For 6 crystals of space group Im-3m that contain silver, the lattice parameter a, Young's modulus, bulk modulus and Poisson's ratio were calculated in UPET with PET-OMat-S, and the table collects the results.

```
crystal,a (Å),Young's modulus (GPa),bulk modulus (GPa),Poisson's ratio
AgSe3,5.5588,44.87,72.00,0.40
Li3ZnAg4,6.3310,42.78,54.81,0.37
Li3MgAg4,6.4619,35.39,46.18,0.37
Li3GdAg4,6.7933,40.85,41.61,0.34
LiMg3Ag4,6.6076,58.73,57.36,0.33
AgS3,5.1879,74.86,63.61,0.30
```

At the top of the range in lattice parameter a stood Li3GdAg4 with 6.7933 Å, and at the bottom AgS3 with 5.1879 Å. A larger lattice parameter a tended to go with a lower bulk modulus. This did not hold for AgSe3 and AgS3. AgSe3 had a larger lattice parameter a (5.5588 Å, against 5.1879 Å for AgS3), and yet its bulk modulus was higher: 72.00 GPa against 63.61 GPa.